Computed change in volume per atom and distance to the site's neighbours in point defects in crystals that contain oxygen

For 13 point defects in crystals that contain oxygen, we collect here the change in volume per atom and distance to the site's neighbours as obtained from CHGNet 0.3.0 calculations carried out in the chgnet package.

| crystal | crystal structure | defect | change in volume (%) | mean distance to neighbours (Å) |
|---|---|---|---|---|
| BaSrZrTiO6 | F-43m | Ga-doped, cell of 40 atoms | -2.1 | 2.060 |
| BaZrO3 | Cmmm | 25% Nb, +1.2% biaxial strain in the (110) plane | -1.1 | 2.084 |
| SiGeO4 | Cmmm | Al-doped, cell of 24 atoms | -0.8 | 1.895 |
| Cu4O3 | I4_1/amd | 16.7% N | -0.7 | 1.892 |
| CoPdO2 | R-3m | 14.3% Fe | -0.3 | 1.975 |
| CuAuO | Cmme | Co-doped, cell of 24 atoms | 0.3 | 1.890 |
| Ga2O3 | C2/m | 5.56% N | 0.4 | 1.933 |
| In2O3 | R-3c | 25% Au | 0.5 | 2.272 |
| ZrO2 | Pca2_1 | 6.25% F | 0.8 | 2.254 |
| CaCd5O6 | C2/m | H-doped, cell of 24 atoms | 1.0 | 2.476 |
| Ba5Ta4O15 | P-3m1 | H-doped, cell of 24 atoms | 1.1 | 1.929 |
| TaNbO5 | Pmn2_1 | 10% N | 1.4 | 2.008 |
| GeO2 | rutile | 12.5% Ag | 4.0 | 2.060 |

The distance to the site's neighbours does not follow the change in volume per atom in any recognizable way across these crystals. The largest change in volume per atom in the table belongs to GeO2 with 12.5% Ag (4.0 %), and the smallest to Ga-doped BaSrZrTiO6 (-2.1 %).